# Crystals of 5 elements and their computed volume per atom and density

For 16 crystals of 5 elements I ran PBEsol calculations in GPAW. The table shows the resulting volume per atom and density. The average atomic mass is fixed by the formula, so it doesn't depend on the calculations.

```
crystal        structure  volume per atom (Å³)  density (g/cm³)  mean atomic mass (u)
Al6Co2NiCuPt2       Pmm2                  12.7            8.607                 66.01
Ti2WMoSe2S2         P3m1                  15.2            8.182                 74.70
Sr2Pd4BiAsP2        Amm2                  19.9            7.910                 94.68
KLaHfPbO6          F-43m                  14.3            7.669                 65.97
CaHfTiPbO6            Pm                  13.1            7.200                 56.96
ZrHfSi2SeS          P4mm                  17.2            7.042                 72.82
In2Sn2IBrO6         Fmmm                  16.3            6.526                 64.15
ScNbSiGeTe8           Cm                  27.1            6.428                104.95
BaSrZrSnO6          Pmmm                  14.0            6.307                 53.09
Sc2NbVAl4Sb4        C222                  18.9            6.073                 69.06
ZnHgSnSe3S            P1                  26.0            5.957                 93.38
Ge3Sn2Te2Se2S         Cm                  25.2            5.942                 90.05
NaSc2AgTe3Se      P4/mmm                  24.3            5.826                 85.32
ZnCd3TeSe2S           Pm                  27.0            5.538                 90.03
Al2GaInSbAs3          Pm                  25.6            4.738                 73.13
CsRbAl2BrCl5        Imm2                  28.2            3.116                 52.95
```

I see a tendency for a larger volume per atom to come with a lower density, with a few entries that don't follow it. It doesn't hold for every pair. For Sr2Pd4BiAsP2 I get a volume per atom of 19.9 Å³ and a density of 7.910 g/cm³, for BaSrZrSnO6 a volume per atom of 14.0 Å³ and a density of 6.307 g/cm³, so Sr2Pd4BiAsP2 has the larger volume per atom but its density is higher. The density of Sr2Pd4BiAsP2 is higher than that of BaSrZrSnO6 despite the larger volume per atom, simply because the mean atomic mass of Sr2Pd4BiAsP2 is 94.68 u, against 53.09 u for BaSrZrSnO6. Another exception is ScNbSiGeTe8: its volume per atom is larger than that of NaSc2AgTe3Se (27.1 Å³ against 24.3 Å³), yet its density is higher (6.428 g/cm³ against 5.826 g/cm³). ScNbSiGeTe8 takes up more room per atom than NaSc2AgTe3Se, yet it is denser. The reason is that its atoms average 104.95 u, while those of NaSc2AgTe3Se average 85.32 u. The mean volume per atom is 14.4 Å³ among the 4 crystals that contain oxygen, against 22.3 Å³ among those that don't. As a caveat, this kind of calculation can't tell which of these crystals can be made, and a few exist only on paper.